# Single layers that contain tellurium: calculated band gap, electron affinity and ionisation energy

The following table reports calculated band gap, electron affinity and ionisation energy for 9 single layers that contain tellurium, obtained with PBE0@PBE in GPAW. Prior to these calculations, the crystal structures were relaxed with r2SCAN.

| crystal | band gap (eV) | electron affinity (eV) | ionisation energy (eV) |
|---|---|---|---|
| Sn3BiSb5Te12 | 1.480 | 3.899 | 5.380 |
| Sb2Te3 | 1.657 | 3.758 | 5.415 |
| BaIn2Te4 | 1.817 | 4.570 | 6.387 |
| WTe2 | 2.040 | 3.170 | 5.210 |
| Bi2Te3 | 2.092 | 3.832 | 5.924 |
| BaBi2Te4 | 2.228 | 4.172 | 6.400 |
| AlTe | 2.785 | 2.749 | 5.534 |
| ZnMoTeO6 | 5.188 | 3.887 | 9.075 |
| CdMoTeO6 | 5.365 | 3.894 | 9.259 |

The largest band gap in the table belongs to CdMoTeO6 (5.365 eV) and the smallest band gap to Sn3BiSb5Te12 (1.480 eV). In general, the ionisation energy increases with the band gap, so that a larger band gap mostly goes along with a higher ionisation energy. For WTe2 and Sb2Te3 the trend is reversed: WTe2 has the larger band gap of the two (2.040 eV against 1.657 eV), while its ionisation energy is lower (5.210 eV against 5.415 eV).